Calculated maximum atomic spin moments of crystals that contain lithium

The table below lists the maximum atomic spin moments of 8 crystals that contain lithium, calculated with r2SCAN in VASP. All structures were first relaxed with PBE+U and then used unchanged in the calculations. Unlike the other columns, the mean atomic mass requires no calculation, as it is fixed by the formula.

| crystal | mean atomic mass (u) | max. spin moment of an atom (μB) |
|---|---|---|
| LiCr3Ag4O8 (R-3m) | 45.1 | 2.9 |
| Li3Fe2SnO6 (P-1) | 28.9 | 3.9 |
| LiMnCuO3 (C2/m) | 28.9 | 3.6 |
| Li2CoCuO3 (P4_2/mnm) | 26.3 | 1.5 |
| Li2FeNiF6 (P-1) | 24.2 | 3.7 |
| Li2ScFeF7 (Imma) | 22.5 | 3.7 |
| LiVPO4 (Cmcm) | 21.8 | 2.6 |
| LiMg6MnO8 (P4/mmm) | 21.0 | 3.8 |

The maximum atomic spin moment ranges from 1.5 μB for Li2CoCuO3 to 3.9 μB for Li3Fe2SnO6. No clear trend links the mean atomic mass to the maximum atomic spin moment across this set. For the 3 entries that contain iron, the mean maximum atomic spin moment comes to 3.8 μB. For all other entries it is 2.9 μB.